## Results for crystals of space group P4/mmm: minimum direct gaps

Here are 16 crystals of space group P4/mmm with their minimum direct gaps, calculated with PBE using CP2K 2026.2. Before these calculations, I relaxed the structures with LDA. The average atomic mass column needs no calculation beyond the formula itself.

| crystal | minimum direct gap (eV) | mean atomic mass (u) |
|---|---|---|
| KLaTi2O6 | 2.07 | 36.97 |
| BaSrTi2O6 | 2.08 | 41.67 |
| K2TaNbO6 | 2.04 | 44.80 |
| Ti2SnPbO6 | 1.22 | 51.76 |
| Rb2TaNbO6 | 1.97 | 54.08 |
| Sr2HfSnO6 | 3.40 | 56.84 |
| SrCaHf2O6 | 3.95 | 58.07 |
| Ba2HfTiO6 | 2.54 | 59.70 |
| ZrTi2Pb3O9 | 1.50 | 63.50 |
| Ba2ZrHfO6 | 3.58 | 64.04 |
| TiSnPb2O6 | 1.67 | 67.70 |
| ZrSn2Pb3O9 | 2.55 | 72.95 |
| HfTiPb2O6 | 1.51 | 73.68 |
| ZrHfPb2O6 | 2.42 | 78.01 |
| TaInPb2O6 | 2.26 | 80.62 |
| ZrHf2Pb3O9 | 2.42 | 80.92 |

For these crystals, the mean atomic mass does not follow the minimum direct gap in any obvious way. Looking at minimum direct gap, SrCaHf2O6 comes out highest at 3.95 eV and Ti2SnPbO6 lowest at 1.22 eV. The 3 crystals that contain strontium have a mean minimum direct gap of 3.14 eV, and the others one of 2.13 eV.